# Density of states near the Fermi level, work function and surface energy of films with (100) faces

Each row gives the calculated density of states near the Fermi level, work function and surface energy of one of 8 films with (100) faces (PBEsol, VASP 6.6.1).

| crystal | crystal structure | film | DOS within 0.2 eV of the Fermi level (states/eV per atom) | work function (eV) | surface energy (J/m²) |
|---|---|---|---|---|---|
| RuMo(100) | C2 | 3.5 Å | 1.108 | 4.4 | 3.040 |
| Al3CoRu2(100) | Cmmm | 6.2 Å | 1.027 | 4.8 | 2.532 |
| Ta2Se(100) | P4/nmm | 6.7 Å | 0.875 | 4.0 | 2.136 |
| NbSiAs(100) | P4/nmm | 8.7 Å | 0.492 | 4.6 | 2.100 |
| InPt2As(100) | Pmn2_1 | 5.6 Å | 0.511 | 4.8 | 1.247 |
| Si2GeC(100) | P-4m2 | 5.2 Å | 0.358 | 4.8 | 1.242 |
| TiCrO4(100) | Cmmm | 9.6 Å | 0.383 | 6.3 | 0.935 |
| BiAs(100) | C2/m | 10.8 Å | 0.148 | 4.3 | 0.289 |

The highest density of states near the Fermi level belongs to RuMo(100) (1.108 states/eV per atom), the lowest to BiAs(100) (0.148 states/eV per atom). Crystals with a higher density of states near the Fermi level mostly have a higher surface energy as well.

InPt2As(100) goes against this: its density of states near the Fermi level is higher than that of NbSiAs(100) (0.511 states/eV per atom against 0.492 states/eV per atom), yet its surface energy is lower (1.247 J/m² against 2.100 J/m²). Mean density of states near the Fermi level: 0.384 states/eV per atom for the 3 crystals that contain arsenic, 0.750 states/eV per atom for the rest.